The table below gives Fermi velocity and net spin moment per atom for 6 crystals of space group Pmm2. All values were obtained from LDA (VWN) calculations carried out in FLEUR MaX-R8.1. The crystal structures had been relaxed with PBE before these calculations.

```
crystal  mean Fermi velocity (×10⁵ m/s)  net moment per atom (μB)
YHf2V                              2.12                     0.281
MnCo2Au                            2.29                     1.717
MnNi2Au                            2.33                     1.147
MnFe2Au                            2.40                     2.127
CrWSiN                             2.54                     0.000
MnAuIr2                            2.62                     0.774
```

Of all entries, MnFe2Au shows the largest net spin moment per atom and CrWSiN the smallest, at 2.127 μB and 0.000 μB respectively. For these crystals, knowing the net spin moment per atom says little about the Fermi velocity.